Comparing volume per atom, formation energy and density in crystals of four elements

Each row of the table is one of 8 crystals of four elements, and the columns give the volume per atom, formation energy and density. These numbers were not measured but calculated, with PBE in VASP 6.6.1.

| crystal | structure | volume per atom (Å³) | formation energy (eV/atom) | density (g/cm³) |
|---|---|---|---|---|
| Ca2ScVO6 | P2_1/c | 11.9 | −2.9070 | 3.81 |
| HfPdWSi | Pmmm | 16.1 | −0.2863 | 12.81 |
| LaSc2AlN4 | I-4m2 | 13.0 | −1.1744 | 4.99 |
| ScTa2InO8 | P2 | 12.2 | −2.7767 | 7.34 |
| Si3Ge4Sn2C | P3m1 | 22.4 | 0.3751 | 4.63 |
| Al2In2Sb3N | Cmm2 | 26.6 | −0.0277 | 5.17 |
| ReW2MoO12 | P4mm | 14.1 | −1.9377 | 6.18 |
| Ta2NbAsO10 | Amm2 | 16.4 | −2.3126 | 4.98 |

Comparing any two crystals in the table, the one with the larger volume per atom will usually have the higher formation energy too. This is a general pattern rather than a rule without exceptions. One exception is given by Ta2NbAsO10 and LaSc2AlN4, with values of volume per atom of 16.4 Å³ and 13.0 Å³ and values of formation energy of −2.3126 eV/atom and −1.1744 eV/atom. Here the crystal with the larger volume per atom, Ta2NbAsO10, has the lower formation energy.